# Calculated surface energy, work function and mean nearest-neighbour distance for films that contain palladium

For 13 films that contain palladium, surface energy, work function and mean nearest-neighbour distance were calculated with PBE using Quantum ESPRESSO. The results are tabulated below.

<table>
<tr><th>crystal</th><th>crystal structure</th><th>film</th><th>surface energy (J/m²)</th><th>work function (eV)</th><th>mean nearest-neighbour distance (Å)</th></tr>
<tr><td>NiPd(100)</td><td>Pmmn</td><td>5.4 Å</td><td>1.8</td><td>4.66</td><td>2.48</td></tr>
<tr><td>CoPd(001)</td><td>Fd-3m</td><td>7.5 Å</td><td>1.7</td><td>4.77</td><td>2.48</td></tr>
<tr><td>PdPtGe2(010)</td><td>Pmn2_1</td><td>5.8 Å</td><td>1.2</td><td>4.68</td><td>2.52</td></tr>
<tr><td>PdSi(001)</td><td>P4/nmm</td><td>10.1 Å</td><td>0.9</td><td>3.93</td><td>2.45</td></tr>
<tr><td>HfPd2(110)</td><td>I4/mmm</td><td>12.1 Å</td><td>1.5</td><td>4.20</td><td>2.74</td></tr>
<tr><td>AuPdSn8(010)</td><td>C222</td><td>17.6 Å</td><td>0.3</td><td>3.99</td><td>2.83</td></tr>
<tr><td>NiPdTeSe(11-20)</td><td>P3m1</td><td>5.9 Å</td><td>0.4</td><td>4.75</td><td>2.47</td></tr>
<tr><td>Au2Pd(001)</td><td>Cmcm</td><td>8.2 Å</td><td>1.2</td><td>5.20</td><td>2.84</td></tr>
<tr><td>FePd(11-20)</td><td>R-3m</td><td>9.5 Å</td><td>1.6</td><td>4.37</td><td>2.58</td></tr>
<tr><td>PdPtSi(110)</td><td>half-Heusler</td><td>8.1 Å</td><td>1.3</td><td>4.98</td><td>2.44</td></tr>
<tr><td>TiPd(001)</td><td>Pmma</td><td>9.8 Å</td><td>1.7</td><td>3.91</td><td>2.71</td></tr>
<tr><td>LiCuPd2(110)</td><td>Heusler</td><td>4.2 Å</td><td>1.2</td><td>4.35</td><td>2.59</td></tr>
<tr><td>NiPdGe2(010)</td><td>P2_1/m</td><td>7.1 Å</td><td>1.2</td><td>4.48</td><td>2.38</td></tr>
</table>

No clear link between the work function and the mean nearest-neighbour distance appears here. The work function ranges from 3.91 eV for TiPd(001) to 5.20 eV for Au2Pd(001).